Here we look at 18 crystals of space group I4mm. Their volume per atom and degree of spin polarisation near the Fermi level were calculated with PBE in VASP 6.6.1 and are given in the table.

```
crystal,volume per atom (Å³),degree of spin polarisation (%)
K2OsBrCl5,28.5,99.96
CuSnO2,16.2,8.02
CeCo2SiGe,15.9,7.38
GdCo2SiGe,15.5,8.06
Fe2Co2Au3,14.4,68.50
KLaMoO4,14.3,46.67
CoPdPt,14.1,63.57
SrCaRuO4,13.3,9.31
Fe2Co2Pd3,13.2,65.00
LaYMnO4,13.1,63.50
FeCoPt,13.0,58.21
AlCoRu,12.8,12.17
CoNiPd,12.5,69.11
CoCuRu,12.2,0.07
FeNi3Pt,12.2,67.49
Co3NiRu,11.7,24.55
NaLuVO4,11.5,88.16
Fe2NiNO,10.2,57.81
```

- Sorting by degree of spin polarisation near the Fermi level leaves the volume per atom without a clear pattern.
- The 4 crystals that contain ruthenium have a mean degree of spin polarisation near the Fermi level of 11.53 %, the others one of 55.10 %.
- Of the crystals in the table, K2OsBrCl5 has the highest degree of spin polarisation near the Fermi level, at 99.96 %, and CoCuRu has the lowest degree of spin polarisation near the Fermi level, at 0.07 %.